## Calculated Young's modulus, transverse speed of sound and Poisson's ratio of crystals of space group Pm

For 13 crystals of space group Pm, the Young's modulus, transverse speed of sound and Poisson's ratio were calculated with MACE-MPA-0, using MACE 0.3.16. The values are given in the table below.

\begin{tabular}{lrrr}
\hline
crystal & Young's modulus (GPa) & transverse speed of sound (km/s) & Poisson's ratio \\
\hline
TiCdH2O4 & 123.1 & 3.20 & 0.2807 \\
Al3InO6 & 97.0 & 2.85 & 0.3814 \\
Zr2TiNiSi4 & 104.1 & 2.66 & 0.3651 \\
NiPd4Pt3Si8 & 170.7 & 2.65 & 0.3209 \\
Co2NiPtSi4 & 217.1 & 3.24 & 0.3012 \\
ZrTi3Si3Ge & 211.3 & 4.05 & 0.2579 \\
Sc4GaIn3N8 & 250.2 & 4.01 & 0.2601 \\
HfPt7Si8 & 144.5 & 2.13 & 0.3594 \\
Zn4TeSe2S & 59.5 & 2.14 & 0.3140 \\
Re3MoSb2S4 & 109.9 & 2.20 & 0.2506 \\
CoPd3Si2Ge2 & 145.3 & 2.59 & 0.3243 \\
Hf2WMoO10 & 32.7 & 1.55 & 0.2946 \\
Ni6PdIrSi8 & 181.1 & 3.11 & 0.3140 \\
\hline
\end{tabular}

The lowest transverse speed of sound is obtained for Hf2WMoO10, with 1.55 km/s, and the highest for ZrTi3Si3Ge, with 4.05 km/s. A higher transverse speed of sound tends to go with a higher Young's modulus in this table. An exception is found in Al3InO6 and HfPt7Si8: Al3InO6 has the higher transverse speed of sound of the two (2.85 km/s against 2.13 km/s), yet its Young's modulus is lower than that of HfPt7Si8 (97.0 GPa against 144.5 GPa). Taken together, the 3 crystals that contain titanium give a mean transverse speed of sound of 3.30 km/s, the remaining ones a mean of 2.65 km/s.